The table below contains 7 crystals of space group C2/m, together with their effective hole mass and minimum direct gap as calculated in VASP 6.6.1 with LAK. The geometries used here come from a relaxation carried out beforehand with r2SCAN. Unlike the other columns, the mean atomic mass is not calculated but taken from the formula.

| crystal | mean atomic mass (u) | hole mass (mₑ) | minimum direct gap (eV) |
|---|---|---|---|
| Sc2AlN3 | 26.49 | 0.43 | 1.19 |
| YSc4InN6 | 38.97 | 0.51 | 2.03 |
| HfSnPb2O6 | 80.76 | 1.09 | 3.12 |
| K4AgAuBi2 | 109.90 | 1.25 | 1.31 |
| ZrHfTi2O8 | 41.12 | 1.98 | 2.68 |
| Ta8Ag2O21 | 64.49 | 3.12 | 2.84 |
| TiO2 | 26.62 | 3.75 | 3.58 |

The largest effective hole mass in the table belongs to TiO2, at 3.75 mₑ, and the smallest to Sc2AlN3, at 0.43 mₑ. On the whole, a larger minimum direct gap goes together with a larger effective hole mass in this table. The tendency does not hold for every pair. For HfSnPb2O6, the minimum direct gap is larger than for ZrHfTi2O8 (3.12 eV and 2.68 eV), but the effective hole mass is smaller (1.09 mₑ and 1.98 mₑ).